### Crystals that contain tin: calculated density and mean nearest-neighbour distance

The following values of density and mean nearest-neighbour distance for 13 crystals that contain tin are calculated, not measured. The calculations used rev-vdW-DF2 as implemented in CP2K. The mean atomic mass is not a calculated result but follows directly from the formula.

| crystal | mean atomic mass (u) | density (g/cm³) | mean nearest-neighbour distance (Å) |
|---|---|---|---|
| Si2SnC3 (Imm2) | 35.2 | 4.04 | 1.8442 |
| SnSiO4 (Cmmm) | 35.1 | 5.73 | 1.8479 |
| Si3GeSnC (Cm) | 47.9 | 4.09 | 2.1503 |
| ZnSnP2 (I-42d) | 61.5 | 4.36 | 2.4404 |
| Nb2Sn3S10 (C2/m) | 57.5 | 4.23 | 2.4904 |
| Nb3SnS8 (P-4m2) | 54.5 | 4.53 | 2.5098 |
| Si2Ge7Sn3 (Cm) | 76.7 | 4.85 | 2.5242 |
| MoSnSeS3 (P3m1) | 65.0 | 5.13 | 2.5589 |
| Sn4TeSe3S4 (Pm) | 80.6 | 5.15 | 2.6958 |
| ZrHfSnSe6 (P3m1) | 95.8 | 6.15 | 2.7129 |
| LaYRh6Sn4 (P6/mmm) | 110.0 | 8.94 | 2.7871 |
| SnSe (P4/nmm) | 98.8 | 5.67 | 2.9303 |
| Sn8Pb2Te8SeS (Cmmm) | 124.8 | 6.30 | 3.1508 |

The mean nearest-neighbour distance ranges from 1.8442 Å for Si2SnC3 to 3.1508 Å for Sn8Pb2Te8SeS. On the whole, the mean atomic mass tends to be higher where the mean nearest-neighbour distance is larger. The tendency does not hold for Nb3SnS8 and ZnSnP2. Although Nb3SnS8 has a larger mean nearest-neighbour distance (2.5098 Å, against 2.4404 Å for ZnSnP2), its mean atomic mass of 54.5 u is lower than the 61.5 u of ZnSnP2.